This table gives calculated values of the electron affinity, ionisation energy and band gap for 12 films with (11-20) faces, obtained with PBE in Quantum ESPRESSO.

| crystal | crystal structure | film | electron affinity (eV) | ionisation energy (eV) | band gap (eV) |
|---|---|---|---|---|---|
| ScN(11-20) | P6_3/mmc | 9.2 Å | 2.2 | 3.078 | 0.865 |
| Ca2HN(11-20) | P-3m1 | 7.0 Å | 1.6 | 2.377 | 0.781 |
| Mg2ZnCdO4(11-20) | R3m | 7.8 Å | 4.5 | 5.805 | 1.333 |
| Ca3Se2S(11-20) | P-6m2 | 6.1 Å | 2.6 | 4.511 | 1.903 |
| AlIn2AsP2(11-20) | P3m1 | 4.2 Å | 3.6 | 5.515 | 1.896 |
| Y2SO2(11-20) | P-3m1 | 5.7 Å | 2.2 | 4.193 | 2.039 |
| Ga2BiAs(11-20) | P3m1 | 6.5 Å | 4.3 | 4.631 | 0.286 |
| AlH3(11-20) | R-3c | 11.2 Å | 4.9 | 6.570 | 1.683 |
| InCuO2(11-20) | R-3m | 5.0 Å | 4.3 | 4.686 | 0.353 |
| BePdF6(11-20) | R-3 | 12.0 Å | 9.1 | 9.275 | 0.224 |
| TiSiC2(11-20) | P3m1 | 8.0 Å | 3.6 | 4.399 | 0.781 |
| Al5As4P(11-20) | R3m | 4.0 Å | 3.7 | 5.697 | 1.990 |

With some exceptions, the crystals with higher ionisation energies are also those with larger electron affinities. Compare AlIn2AsP2(11-20) (ionisation energy 5.515 eV, electron affinity 3.6 eV) with Ga2BiAs(11-20) (ionisation energy 4.631 eV, electron affinity 4.3 eV). The ionisation energy is higher for AlIn2AsP2(11-20), but the electron affinity is smaller, contrary to the tendency.